# The Poisson's ratio, volume per atom and elastic constant C12 of crystals that contain gold

Here we look at 7 crystals that contain gold. For each one, the table gives the Poisson's ratio, volume per atom and elastic constant C12, calculated with EAM using LAMMPS 22 Jul 2025.

| crystal | Poisson's ratio | volume per atom (Å³) | C12 (GPa) |
|---|---|---|---|
| NiAu2Pd (P4/mmm) | 0.3876 | 14.94 | 119.8 |
| Cu3Au (Cu3Au type) | 0.3919 | 13.18 | 98.7 |
| Cu2AgAu (P4/mmm) | 0.3958 | 14.59 | 101.4 |
| AgAu2Pt (P-6m2) | 0.3962 | 16.50 | 139.8 |
| MgAu3 (Cu3Au type) | 0.4014 | 17.60 | 121.5 |
| AgAu3 (Cu3Au type) | 0.4034 | 16.80 | 144.5 |
| Au3Pd (P-6m2) | 0.4111 | 16.47 | 158.5 |

The elastic constant C12 runs from 98.7 GPa for Cu3Au up to 158.5 GPa for Au3Pd. There is a tendency here: a higher elastic constant C12 usually goes along with a higher Poisson's ratio. The trend is not followed by NiAu2Pd and Cu3Au. The elastic constant C12 of NiAu2Pd is higher (119.8 GPa, against 98.7 GPa for Cu3Au), while the Poisson's ratio of NiAu2Pd, at 0.3876, is lower than the 0.3919 of Cu3Au.